**Computed band gaps of crystals that contain oxygen**

We calculated the band gaps of 9 crystals that contain oxygen with rev-vdW-DF2 in VASP 6.6.1, and the table collects the results. The structures used here had first been relaxed with LDA. The mean atomic mass is not a result of the calculations. It follows from the formula.

```
crystal            band gap (eV)  mean atomic mass (u)
YBiTeO2 (I4mm)              1.00                  91.5
Ta3VO10 (Pm)                1.74                  53.8
TaO2 (Pa-3)                 0.00                  71.0
SrCaZrTiO6 (I-4)            2.94                  36.3
Ta3NbO10 (Pm)               2.90                  56.8
TiIrO4 (Cmmm)               0.00                  50.7
TiTa2VO8 (Cm)               0.00                  49.1
TiNb2VO8 (Cm)               0.00                  34.4
Ba2ZrTiO6 (Fm-3m)           2.42                  51.0
```

Knowing the band gap of a crystal in this table says little about its mean atomic mass.